# Calculated density of states near the Fermi level and mean nearest-neighbour distance of crystals of space group P-3m1

We calculated the density of states near the Fermi level and mean nearest-neighbour distance of 10 crystals of space group P-3m1 with r2SCAN, using the unnamed code, and list them in the following table. The mean atomic mass is taken from the formulas. It is not an output of the calculations.

| crystal | DOS within 0.2 eV of the Fermi level (states/eV per atom) | mean nearest-neighbour distance (Å) | mean atomic mass (u) |
|---|---|---|---|
| Cd2SnSe3 | 0.1 | 2.880 | 96.74 |
| Hf3CN2 | 0.2 | 2.262 | 95.92 |
| Zn2PbSe2S | 0.0 | 2.705 | 87.99 |
| TiTaAlC | 0.3 | 2.321 | 66.95 |
| TaMo3N4 | 0.3 | 2.166 | 65.60 |
| Zr2RuN3 | 0.4 | 2.215 | 54.26 |
| HfV2N3 | 0.7 | 2.111 | 53.73 |
| Zr3CN2 | 0.3 | 2.296 | 52.28 |
| VMo3N4 | 0.4 | 2.131 | 49.35 |
| Ti3C2 | 0.7 | 2.098 | 33.52 |

Ti3C2 sits at the bottom of the mean nearest-neighbour distance range with 2.098 Å, and Cd2SnSe3 at the top with 2.880 Å. The mean nearest-neighbour distance is usually smaller where the density of states near the Fermi level is higher. The trend does not hold for TiTaAlC and Hf3CN2, among others: TiTaAlC has the higher density of states near the Fermi level of the two (0.3 states/eV per atom against 0.2 states/eV per atom) but a larger mean nearest-neighbour distance (2.321 Å against 2.262 Å).